Below are 12 films with (11-20) faces. The electron affinity, band gap and ionisation energy shown for them are HSE06+D3(BJ) results from VASP. One point on the geometry. The structures come from an earlier relaxation with PBEsol.

```json
[
  {"crystal": "MgO(11-20)", "crystal structure": "wurtzite", "film": "9.9 Å", "electron affinity (eV)": 2.1, "band gap (eV)": 4.6, "ionisation energy (eV)": 6.79},
  {"crystal": "CdZnS2(11-20)", "crystal structure": "P3m1", "film": "7.9 Å", "electron affinity (eV)": 3.5, "band gap (eV)": 3.3, "ionisation energy (eV)": 6.80},
  {"crystal": "Al2PN(11-20)", "crystal structure": "P3m1", "film": "6.9 Å", "electron affinity (eV)": 3.4, "band gap (eV)": 2.4, "ionisation energy (eV)": 5.77},
  {"crystal": "LiInTe2(11-20)", "crystal structure": "P3m1", "film": "9.0 Å", "electron affinity (eV)": 4.2, "band gap (eV)": 1.9, "ionisation energy (eV)": 6.06},
  {"crystal": "AlGaSbP(11-20)", "crystal structure": "P3m1", "film": "8.2 Å", "electron affinity (eV)": 3.6, "band gap (eV)": 1.8, "ionisation energy (eV)": 5.44},
  {"crystal": "CdHgTeSe(11-20)", "crystal structure": "R3m", "film": "8.9 Å", "electron affinity (eV)": 4.2, "band gap (eV)": 1.6, "ionisation energy (eV)": 5.75},
  {"crystal": "Ga3AlAs4(11-20)", "crystal structure": "P3m1", "film": "6.0 Å", "electron affinity (eV)": 4.3, "band gap (eV)": 1.5, "ionisation energy (eV)": 5.76},
  {"crystal": "AlGa2InSb4(11-20)", "crystal structure": "P3m1", "film": "11.0 Å", "electron affinity (eV)": 3.7, "band gap (eV)": 1.4, "ionisation energy (eV)": 5.11},
  {"crystal": "SrCaO2(11-20)", "crystal structure": "P-6m2", "film": "3.4 Å", "electron affinity (eV)": 1.1, "band gap (eV)": 1.4, "ionisation energy (eV)": 2.45},
  {"crystal": "GaInSb2(11-20)", "crystal structure": "R3m", "film": "8.9 Å", "electron affinity (eV)": 3.7, "band gap (eV)": 1.2, "ionisation energy (eV)": 4.91},
  {"crystal": "AlTlAsP(11-20)", "crystal structure": "P3m1", "film": "6.2 Å", "electron affinity (eV)": 4.5, "band gap (eV)": 1.0, "ionisation energy (eV)": 5.58},
  {"crystal": "Al4C3(11-20)", "crystal structure": "R-3m", "film": "5.0 Å", "electron affinity (eV)": 4.2, "band gap (eV)": 0.9, "ionisation energy (eV)": 5.06}
]
```

In the table, CdZnS2(11-20) has the highest ionisation energy. That value is 6.80 eV. At the other end sits SrCaO2(11-20), with 2.45 eV. Now compare the ionisation energy with the band gap. Crystals whose ionisation energy is higher mostly have a larger band gap too. This is a tendency, not a strict rule. AlTlAsP(11-20) and SrCaO2(11-20) break the pattern. The ionisation energy of AlTlAsP(11-20) is higher: 5.58 eV against 2.45 eV. But its band gap is smaller: 1.0 eV against 1.4 eV.